Using PySCF 2.15.1 with PBE+D3, the band gaps were calculated for 17 crystals of three elements, and the results are gathered in the table. Before these calculations, all structures were relaxed with PBE. Unlike the other columns, the mean atomic mass comes from the formula alone rather than from the calculations. As a rule, PBE+D3 gives band gaps that are smaller than the measured values.

| crystal | structure | mean atomic mass (u) | band gap (eV) |
|---|---|---|---|
| GaAlSb2 | Pmn2_1 | 85 | 0.50 |
| Ag2CS3 | Cmc2_1 | 54 | 0.29 |
| Al2AsP | P-4m2 | 40 | 1.40 |
| AlGa3Sb4 | P3m1 | 90 | 0.00 |
| Ga3AlAs4 | P3m1 | 67 | 0.40 |
| GaAlP2 | Pmn2_1 | 40 | 1.68 |
| In2AsP | P3m1 | 84 | 0.00 |
| GaAlN2 | Pmn2_1 | 31 | 2.56 |
| SrClF | P4/nmm | 47 | 5.92 |
| Ge2SiN4 | spinel | 33 | 1.61 |
| Al4SbAs3 | Pmm2 | 57 | 0.95 |
| BaLiAs | P-6m2 | 73 | 0.67 |
| Al4SbAs3 | P-43m | 57 | 0.77 |
| GaAlN2 | P3m1 | 31 | 2.62 |
| Ag2GeS3 | Cmc2_1 | 64 | 0.36 |
| La2TeO2 | I4/mmm | 87 | 1.94 |
| AlGa3P4 | P3m1 | 45 | 1.41 |

Looking down the table, the crystals with a higher mean atomic mass mostly show a smaller band gap. La2TeO2 does not fit this tendency: its mean atomic mass is higher than that of Ag2CS3 (87 u against 54 u), yet its band gap is larger (1.94 eV against 0.29 eV).